**Computed density of states near the Fermi level and volume per atom for a set of crystals of space group P-6m2**

For 8 crystals of space group P-6m2, the density of states near the Fermi level and volume per atom were calculated with PBEsol using VASP. The results are given in the table below.

| crystal | DOS within 0.2 eV of the Fermi level (states/eV per atom) | volume per atom (Å³) |
|---|---|---|
| Ru2GeO | 1.04 | 12.21 |
| Cu6PtIr | 0.61 | 12.25 |
| AlRu7 | 0.77 | 13.38 |
| Mn3Fe3Pb2 | 0.77 | 14.03 |
| Ga2Cu3Ag3 | 0.30 | 14.34 |
| Ni3Ag3Sn2 | 0.60 | 15.29 |
| Cd3N | 0.54 | 17.48 |
| LaGaIn | 0.56 | 25.71 |

In most cases, a higher density of states near the Fermi level was accompanied by a smaller volume per atom. The trend was broken by LaGaIn and Ga2Cu3Ag3: although the density of states near the Fermi level was higher for LaGaIn (0.56 states/eV per atom) than for Ga2Cu3Ag3 (0.30 states/eV per atom), the volume per atom of LaGaIn was larger, at 25.71 Å³ against 14.34 Å³. Among these crystals, the volume per atom reached its maximum of 25.71 Å³ for LaGaIn and its minimum of 12.21 Å³ for Ru2GeO.